Calculations with LDA in FLEUR MaX-R8.1 yield the maximum atomic spin moments of 16 crystals that contain nitrogen, which the table collects. The geometries come from an earlier relaxation with PBEsol. Only the mean atomic mass comes from the formula. It is not an outcome of the calculations.

| crystal | mean atomic mass (u) | max. spin moment of an atom (μB) |
|---|---|---|
| Mn3PtN (R-3m) | 74.78 | 1.163 |
| Fe3ReN (Pm-3m) | 73.55 | 0.947 |
| Hf2VRu2N5 (I4/mmm) | 68.01 | 0.517 |
| TaCrN2 (P4/mmm) | 65.24 | 2.082 |
| TiTaN2O (Fmmm) | 54.57 | 0.000 |
| ZrHfV2N4 (P4/mmm) | 53.45 | 0.000 |
| Mn3GaN (Pm-3m) | 49.71 | 0.849 |
| ZrTiMo2N4 (P3m1) | 48.38 | 0.000 |
| Li3IrN (Pm-3m) | 45.41 | 0.618 |
| ZrCr2MoN4 (P3m1) | 43.40 | 0.000 |
| ZrVCN (P3m1) | 42.05 | 0.000 |
| Ti4NbCrN6 (P-3m1) | 35.03 | 1.801 |
| FeN (I4/mmm) | 34.93 | 1.788 |
| Cr4AlN3 (P6_3/mmc) | 34.62 | 1.665 |
| TiCrN2 (Fd-3m) | 31.97 | 1.803 |
| Mg4VN4 (P-43m) | 22.69 | 0.842 |

Among the crystals, 4 contain zirconium. Their maximum atomic spin moments average 0.000 μB, those of the others 1.173 μB. No tendency connects the mean atomic mass with the maximum atomic spin moment among these crystals.